**Computed longitudinal speed of sound and volume per atom, crystals that contain palladium**

Included here are 7 crystals that contain palladium, each with its longitudinal speed of sound and volume per atom. The calculations were carried out in MACE 0.3.16 at the MACE-MPA-0 level.

```
crystal      structure  longitudinal speed of sound (km/s)  volume per atom (Å³)
PdPtGe2         Pmc2_1                                 4.1                  16.6
MnNiPdPt          Pmmm                                 4.7                  14.0
Pd2Pt2Si3Ge         Pm                                 4.7                  15.4
AgPd            P4/mmm                                 3.8                  16.7
MnCoNiPd          Pmm2                                 5.4                  12.9
Ni5Pd             P2/m                                 5.8                  11.8
Ga2PdPt5        I4/mmm                                 4.1                  15.3
```

Of the crystals listed, Ni5Pd has the smallest volume per atom (11.8 Å³) and AgPd the largest (16.7 Å³). On the whole, longitudinal speed of sound and volume per atom move in opposite directions: where the longitudinal speed of sound is higher, the volume per atom tends to be smaller. One counter-example is Pd2Pt2Si3Ge, whose longitudinal speed of sound of 4.7 km/s is higher than the 4.1 km/s of Ga2PdPt5. Even so, its volume per atom is larger, at 15.4 Å³ compared with 15.3 Å³.